**Calculated elastic constant C33, bulk modulus, band gap and mean nearest-neighbour distance for crystals that contain sodium**

Calculations with LDA in GPAW 26.7.0 supplied the elastic constant C33, bulk modulus, band gap and mean nearest-neighbour distance for the 10 crystals that contain sodium listed here.

| crystal | C33 (GPa) | bulk modulus (GPa) | band gap (eV) | mean nearest-neighbour distance (Å) |
|---|---|---|---|---|
| NaGe2 (CdI2 type) | 36.27 | 37 | 0.00 | 2.653 |
| NaAuSe (P6_3/mmc) | 33.40 | 47 | 0.00 | 2.743 |
| NaCuS (P4/nmm) | 96.49 | 62 | 0.43 | 2.521 |
| Na2MgZnAs2 (P-4m2) | 76.60 | 43 | 0.56 | 2.709 |
| NaCaP (P-62m) | 108.21 | 50 | 1.26 | 2.847 |
| NaTi2BiO6 (P4mm) | 97.61 | 113 | 2.27 | 1.946 |
| NaLiSe (P4/nmm) | 61.86 | 35 | 2.49 | 2.646 |
| NaTlF4 (R-3m) | 92.44 | 73 | 2.75 | 2.196 |
| NaInF4 (R-3m) | 97.03 | 77 | 4.29 | 2.143 |
| NaYF4 (R-3m) | 77.42 | 66 | 6.81 | 2.210 |

The spread in bulk modulus is bounded by NaLiSe, at 35 GPa, and NaTi2BiO6, at 113 GPa. Crystals with a larger mean nearest-neighbour distance tend, on the whole, to have a lower bulk modulus. The tendency does not hold everywhere. For NaCaP, the mean nearest-neighbour distance is 2.847 Å, above the 2.646 Å of NaLiSe, but the bulk modulus of NaCaP, 50 GPa, is higher than that of NaLiSe, 35 GPa.

It is worth bearing in mind that LDA tends to underestimate band gaps relative to measurement.